Calculations with PET-OMat-S in UPET 0.3.1 provided the defect formation energy and maximum shift of a host atom of 13 lithium interstitials, which are listed in the table below.

| crystal | crystal structure | defect | defect formation energy (eV) | max. shift of a host atom (Å) |
|---|---|---|---|---|
| InCuO2 | P6_3/mmc | Li interstitial, cell of 33 atoms | −0.6 | 0.35 |
| Na2BrCl | P4/mmm | Li interstitial, cell of 33 atoms | 0.6 | 0.51 |
| NiSi3P4 | I-42m | Li interstitial, cell of 33 atoms | 0.3 | 0.12 |
| YTaO4 | P2/c | Li interstitial, cell of 25 atoms | 0.3 | 0.28 |
| CdP2 | Pna2_1 | Li interstitial, cell of 25 atoms | −0.3 | 0.31 |
| Ga2SbAs | P-4m2 | Li interstitial, +2.4% biaxial strain in the (001) plane, cell of 33 atoms | −0.5 | 0.09 |
| MgTe | wurtzite | Li interstitial, cell of 37 atoms | −0.1 | 0.14 |
| ZnSe | wurtzite | Li interstitial, cell of 37 atoms | −0.2 | 0.13 |
| Cd5Se4S | Imm2 | Li interstitial, cell of 31 atoms | −0.9 | 0.13 |
| LiAg3 | P6_3/mmc | Li interstitial, +3% biaxial strain in the (0001) plane, cell of 25 atoms | 1.6 | 1.04 |
| Al3PN2 | Imm2 | Li interstitial, cell of 31 atoms | 0.8 | 0.29 |
| Al6PN5 | P3m1 | Li interstitial, cell of 37 atoms | 1.0 | 0.09 |
| InN | wurtzite | Li interstitial, cell of 37 atoms | −0.1 | 0.13 |

Here the defect formation energy varies without clear regard to the maximum shift of a host atom.

Only neutral defects are considered, and their energies assume atoms exchanged with the pure elements.